The following 13 crystals that contain tellurium were calculated with rVV10. The program was VASP. The table shows their effective hole mass and volume per atom.

| crystal | structure | hole mass (mₑ) | volume per atom (Å³) |
|---|---|---|---|
| BiTeS2 | C2 | 0.492 | 30.6 |
| GeSb2Te2Se2 | R3m | 0.289 | 30.1 |
| W4Te5Se3 | Cm | 1.275 | 24.9 |
| Ge2As2Te5 | P-3m1 | 0.124 | 29.2 |
| Ge2BiSbTe5 | P3m1 | 0.084 | 32.3 |
| Mo2TeSeS2 | P3m1 | 0.914 | 21.1 |
| PTeS2 | P1 | 0.996 | 29.1 |
| YGe2SbTe5 | P3m1 | 0.233 | 31.9 |
| Cr2SiGeTe6 | R3 | 0.742 | 28.8 |
| SrCaTeS | R3m | 0.406 | 30.1 |
| W4Te5S3 | Cm | 1.512 | 23.8 |
| W4TeSe7 | Cm | 0.961 | 22.2 |
| GeSb2Te3Se | R3m | 0.179 | 31.3 |

On the whole, the effective hole mass is smaller where the volume per atom is larger. This is a tendency, not a law. BiTeS2 is an exception. Its volume per atom is larger than that of Ge2As2Te5 (30.6 Å³ against 29.2 Å³). Yet its effective hole mass, 0.492 mₑ, is larger than that of Ge2As2Te5, 0.124 mₑ.

The same holds for W4Te5Se3 and Mo2TeSeS2. The volume per atom of W4Te5Se3 is 24.9 Å³, and that of Mo2TeSeS2 is 21.1 Å³. Thus W4Te5Se3 has the larger volume per atom. Its effective hole mass of 1.275 mₑ is nevertheless larger than the 0.914 mₑ of Mo2TeSeS2. A similar volume per atom does not imply a similar effective hole mass. For Ge2As2Te5 the values are 29.2 Å³ and 0.124 mₑ. For PTeS2 they are 29.1 Å³ and 0.996 mₑ. The effective hole mass reaches its maximum for W4Te5S3 and its minimum for Ge2BiSbTe5. The two values are 1.512 mₑ and 0.084 mₑ. Of the crystals listed, 3 contain tungsten. Their mean effective hole mass is 1.249 mₑ. The mean for the remainder is 0.446 mₑ. Calculations of this kind do not show whether all of these crystals can be made. Some of them exist only on paper.